## Properties of crystals of two elements: product of resistivity and mean free path and basal-plane Drude plasma energy

In the following table, 17 crystals of two elements are compared by their product of resistivity and mean free path and basal-plane Drude plasma energy, as calculated with PBEsol in the unnamed code. The chemical formula fixes the mean atomic mass, so this quantity requires no calculation.

```
crystal  structure  mean atomic mass (u)  resistivity × mean free path (×10⁻¹⁶ Ω m²)  basal-plane Drude plasma energy (eV)
NbV3        P4/mmm                    61                                        3.86                                   7.5
Re2W3         R-3m                   185                                        6.02                                   8.1
LiAg        P4/nmm                    57                                       11.73                                   6.6
LuAu2       I4/mmm                   190                                       15.34                                   5.2
TiO          P-62m                    32                                       47.05                                   2.0
Ag3Ir        P-6m2                   129                                        8.49                                   7.6
RuMo2       I4/mmm                    98                                        4.89                                   7.7
NbCu      I4_1/amd                    78                                        8.04                                   4.1
Al2Mo       P4/mmm                    50                                       15.44                                   4.0
AlAg      I4_1/amd                    67                                        8.51                                   8.3
TaAs         P-62m                   128                                       26.23                                   2.7
TaAl5          R32                    53                                       23.19                                   3.7
HfAu2       I4/mmm                   191                                       22.55                                   3.1
SrGa2       P6/mmm                    76                                       19.67                                   4.3
Ta2Ag    CdI2 type                   157                                        8.80                                   4.4
TaMo3       P4/mmm                   117                                        7.17                                   7.8
Al3Ni2       P-3m1                    40                                       13.42                                   5.8
```

Of the crystals listed, TiO has the largest product of resistivity and mean free path, at 47.05 ×10⁻¹⁶ Ω m², and NbV3 has the smallest, at 3.86 ×10⁻¹⁶ Ω m². In most cases, a crystal with a higher basal-plane Drude plasma energy than another has the smaller product of resistivity and mean free path of the two. Compared with NbV3, AlAg has a higher basal-plane Drude plasma energy (8.3 eV versus 7.5 eV) but a larger product of resistivity and mean free path (8.51 ×10⁻¹⁶ Ω m² versus 3.86 ×10⁻¹⁶ Ω m²), contrary to the general pattern.